Density of states near the Fermi level and maximum shift of a host atom in point defects in crystals that contain rhenium

Calculations with PBE in VASP give the density of states near the Fermi level and maximum shift of a host atom shown here. The set holds 10 point defects in crystals that contain rhenium.

| crystal | crystal structure | defect | DOS within 0.4 eV of the Fermi level (states/eV per atom) | max. shift of a host atom (Å) |
|---|---|---|---|---|
| ReMo | R-3m | Re-on-Mo antisite, cell of 32 atoms | 0.958 | 0.02 |
| ZrRe2 | P6_3/mmc | Re vacancy (site 1 of 2), cell of 35 atoms | 0.897 | 0.09 |
| Re | P6_3/mmc | Re vacancy (site 2 of 2), cell of 35 atoms | 0.804 | 0.04 |
| Na2Re2AsP | P4mm | Na vacancy (next to 1 As, 4 Na, 4 P and 4 Re), +3% biaxial strain in the (001) plane, cell of 23 atoms | 0.638 | 0.10 |
| TiReGe | P-62m | Ge vacancy (6-fold site), cell of 26 atoms | 0.599 | 0.23 |
| TaVRe2O8 | Cmmm | Re vacancy, cell of 23 atoms | 0.389 | 0.27 |
| Re2PbO6 | R-3m | O interstitial, cell of 28 atoms | 0.304 | 0.60 |
| Re3MoTe4S4 | R3m | Mo-on-Te antisite (next to 3 Re), cell of 24 atoms | 0.299 | 0.07 |
| Re2MoO9 | Cmmm | Mo-on-Re antisite, cell of 24 atoms | 0.217 | 0.02 |
| ReWO6 | P4/mmm | W-on-Re antisite, cell of 32 atoms | 0.136 | 0.02 |

In this table, density of states near the Fermi level and maximum shift of a host atom show no clear relation. Split the table in two. The 4 crystals that contain oxygen average 0.262 states/eV per atom in density of states near the Fermi level, the others 0.699 states/eV per atom. Of all the crystals here, the Re-on-Mo antisite in ReMo has the highest density of states near the Fermi level. Its value is 0.958 states/eV per atom. The lowest density of states near the Fermi level is that of the W-on-Re antisite in ReWO6, 0.136 states/eV per atom.